### Crystals that contain antimony: density, elastic constant C33 and elastic constant C12

The table lists density, elastic constant C33 and elastic constant C12 for 12 crystals that contain antimony, calculated with PET-OMat-S in UPET.

| crystal | structure | density (g/cm³) | C33 (GPa) | C12 (GPa) |
|---|---|---|---|---|
| BaCd2Sb2 | P-3m1 | 5.98 | 49 | 20.57 |
| GaInSb2 | R3m | 5.33 | 76 | 26.80 |
| Al2GaSb3 | P3m1 | 4.49 | 97 | 29.37 |
| Al3Ga3SbN5 | P3m1 | 4.88 | 81 | 89.97 |
| AlBSb2 | R3m | 4.83 | 150 | 32.63 |
| Cu3SbTe4 | I-42m | 5.98 | 61 | 43.12 |
| MgIrSb2 | R3m | 6.42 | 51 | 106.69 |
| Ca3Ag3SbAs2 | P-62m | 5.75 | 93 | 27.84 |
| Al3Ga3Sb5P | P3m1 | 4.50 | 104 | 32.92 |
| GaIn2SbAs2 | I-4m2 | 5.30 | 67 | 22.84 |
| Ca2AgAuSb4 | P-4m2 | 7.11 | 64 | 29.82 |
| Mn2PbSb | P-6m2 | 8.43 | 79 | 46.90 |

In most cases a crystal with a higher elastic constant C33 has a lower density. The trend does not hold for Mn2PbSb and BaCd2Sb2. Mn2PbSb has the higher elastic constant C33, 79 GPa against 49 GPa, but its density is higher, 8.43 g/cm³ against 5.98 g/cm³. AlBSb2 and Al2GaSb3 also depart from the tendency: the elastic constant C33 of AlBSb2 is higher (150 GPa against 97 GPa), but its density is higher (4.83 g/cm³ against 4.49 g/cm³).